This table holds defect formation energy, maximum gap near the Fermi level and outward shift of the neighbours of 16 point defects in crystals that contain bismuth. Each value is a PBEsol result from the unnamed code.

\begin{tabular}{lrrrrr}
\hline
crystal & crystal structure & defect & defect formation energy (eV) & max. gap near the Fermi level (eV) & mean outward shift of neighbours (Å) \\
\hline
GeBi2Te4 & – & Bi-on-Ge antisite, sheet, cell of 28 atoms & 0.0 & 0.45 & 0.3 \\
Ba2TaBiO6 & R-3 & Bi-on-Ta antisite, cell of 40 atoms & 7.1 & 0.31 & 0.1 \\
NbIr2BiS8 & – & Ir vacancy (site 2 of 2), sheet, cell of 35 atoms & 3.9 & 0.25 & 0.1 \\
In2Ag3BiO6 & C2/m & Ag vacancy (site 2 of 2), cell of 35 atoms & 1.0 & 1.80 & 0.1 \\
Zn2BiSbO6 & R-3 & Zn-on-Sb antisite, cell of 40 atoms & 3.9 & 1.55 & 0.1 \\
Bi2Sb2Te5Se & – & Se-on-Bi antisite (next to 1 Se and 5 Te), sheet, cell of 20 atoms & 1.3 & 0.26 & 0.1 \\
Bi4Sb2Te9 & – & Bi-on-Sb antisite, sheet, cell of 30 atoms & -0.3 & 0.81 & 0.1 \\
ZrAg3Bi3S8 & R-3m & Ag-on-S antisite (5-fold site), cell of 30 atoms & 2.1 & 0.51 & 0.0 \\
YNiBi & half-Heusler & Bi-on-Y antisite, cell of 24 atoms & 2.9 & 0.21 & 0.0 \\
InBiSe3 & – & Se vacancy (next to 3 Bi and 3 In), sheet, cell of 34 atoms & 1.8 & 0.66 & 0.0 \\
KBiS2 & R-3m & S vacancy, cell of 27 atoms & 2.2 & 1.02 & 0.0 \\
LaBiTeO2 & I4mm & Bi-on-La antisite, cell of 25 atoms & 5.2 & 0.88 & 0.0 \\
Bi2SO2 & I4/mmm & O vacancy, cell of 24 atoms & 3.4 & 0.75 & 0.0 \\
Bi5SbTe9 & – & Te vacancy (site 5 of 9), sheet, cell of 29 atoms & 1.3 & 0.53 & -0.1 \\
Bi5SbTe8Se & – & Se-on-Te antisite (site 3 of 8), sheet, cell of 30 atoms & -0.3 & 0.74 & -0.1 \\
SiBiTe3 & – & Si-on-Bi antisite, sheet, cell of 30 atoms & 1.2 & 0.61 & -0.3 \\
\hline
\end{tabular}

No clear link between maximum gap near the Fermi level and defect formation energy appears here. Split the table into the 5 crystals that contain oxygen and the rest. The mean defect formation energy is 4.1 eV in the first group and 1.5 eV in the second. The O vacancy in Bi2SO2 and the Se-on-Te antisite in Bi5SbTe8Se have nearly the same maximum gap near the Fermi level, 0.75 eV and 0.74 eV. Their defect formation energy differs clearly: 3.4 eV against -0.3 eV.